Summary of longitudinal speed of sound and mean nearest-neighbour distance for crystals with the fcc structure

Calculated values of longitudinal speed of sound and mean nearest-neighbour distance are given below for 11 crystals with the fcc structure. All calculations used PBE and were run in VASP 6.6.1.

| crystal | longitudinal speed of sound (km/s) | mean nearest-neighbour distance (Å) |
|---|---|---|
| Fe | 6.70 | 2.46 |
| Co | 6.20 | 2.49 |
| Tc | 6.58 | 2.74 |
| Ag | 3.56 | 2.93 |
| Hf | 3.53 | 3.17 |
| Mg | 5.62 | 3.19 |
| Zr | 4.54 | 3.20 |
| Sc | 5.18 | 3.27 |
| Pm | 3.03 | 3.65 |
| La | 2.68 | 3.73 |
| Sr | 2.75 | 4.26 |

For mean nearest-neighbour distance, the extremes are Sr at 4.26 Å and Fe at 2.46 Å, the former being the largest and the latter the smallest in the table. On the whole, crystals with a higher longitudinal speed of sound have a smaller mean nearest-neighbour distance. Compare Sc with Hf: longitudinal speed of sound 5.18 km/s against 3.53 km/s, mean nearest-neighbour distance 3.27 Å against 3.17 Å. Here the higher longitudinal speed of sound comes with a larger mean nearest-neighbour distance, contrary to the tendency.